**Calculated values of transverse speed of sound, Poisson's ratio and volume per atom for crystals that contain zirconium**

I computed the transverse speed of sound, Poisson's ratio and volume per atom of 7 crystals that contain zirconium at the SevenNet-0 level with SevenNet 0.13.0, and the table below summarizes the values.

\begin{tabular}{lrrr}
\hline
crystal & transverse speed of sound (km/s) & Poisson's ratio & volume per atom (Å³) \\
\hline
ZrTaW2 (P2/m) & 1.080 & 0.45 & 18.140 \\
Y4ZrHfO10 (Amm2) & 3.036 & 0.35 & 15.962 \\
ZrHf3O8 (P2/m) & 3.329 & 0.30 & 12.873 \\
Zr3HfN4 (Pm-3m) & 3.408 & 0.33 & 12.151 \\
Ba2ZrSnO6 (P4/mmm) & 3.647 & 0.25 & 15.051 \\
Sr2ZrNbO6 (P4/mmm) & 3.671 & 0.30 & 14.259 \\
BaZrAl2O6 (P4/mmm) & 4.056 & 0.29 & 10.889 \\
\hline
\end{tabular}

Of the crystals in the table, ZrTaW2 has the largest volume per atom (18.140 Å³) and BaZrAl2O6 the smallest (10.889 Å³). As a rule, though with some exceptions, I find a smaller volume per atom for crystals whose transverse speed of sound is higher. The tendency does not hold for Ba2ZrSnO6 and ZrHf3O8. The transverse speed of sound of Ba2ZrSnO6 is higher (3.647 km/s, against 3.329 km/s for ZrHf3O8). Its volume per atom is larger (15.051 Å³, against 12.873 Å³).